This page collects the calculated density, volume per atom and formation energy of 13 crystals that contain germanium, obtained with PBE in CP2K 2026.2. The mean atomic mass column is derived from the formula, not computed.

| crystal | structure | density (g/cm³) | mean atomic mass (u) | volume per atom (Å³) | formation energy (eV/atom) |
|---|---|---|---|---|---|
| RuGe | P2_13 | 9.70 | 86.85 | 14.9 | −0.218 |
| GeSnO4 | F-43m | 2.79 | 42.56 | 25.3 | −1.255 |
| NiPd2PtGe2 | P-4m2 | 11.13 | 101.98 | 15.2 | −0.428 |
| ZrTiGe2O8 | C222 | 4.66 | 34.36 | 12.2 | −2.286 |
| PdPtGe2 | P4mm | 11.26 | 111.69 | 16.5 | −0.367 |
| ZrTi2VSi2Ge2 | Pmmm | 5.74 | 54.92 | 15.9 | −0.415 |
| Ti4SiGe3 | Pmm2 | 5.06 | 54.68 | 18.0 | −0.413 |
| MgGeSn2O6 | R3 | 5.54 | 43.03 | 12.9 | −1.532 |
| Si2Ge7Sn | Imm2 | 4.65 | 68.33 | 24.4 | 0.047 |
| CdGeSbN | P3m1 | 5.74 | 80.20 | 23.2 | 0.276 |
| Ti2SiGeN4O2 | P1 | 3.13 | 28.45 | 15.1 | −1.429 |
| HfTaSiGe | Pmn2_1 | 10.92 | 115.04 | 17.5 | −0.307 |
| Co2Ni2SiGe | Pm | 8.18 | 55.99 | 11.4 | −0.297 |

A higher mean atomic mass tends to go with a higher formation energy. One exception is NiPd2PtGe2 compared with Co2Ni2SiGe: a higher mean atomic mass (101.98 u against 55.99 u), but a lower formation energy (−0.428 eV/atom against −0.297 eV/atom). A further exception: with 111.69 u against 68.33 u, PdPtGe2 has a higher mean atomic mass than Si2Ge7Sn, yet a lower formation energy (−0.367 eV/atom against 0.047 eV/atom). CdGeSbN has the highest formation energy in the table, 0.276 eV/atom, and ZrTiGe2O8 the lowest formation energy, −2.286 eV/atom. Of the crystals, 4 contain oxygen. Their mean formation energy is −1.625 eV/atom, against −0.236 eV/atom for the others.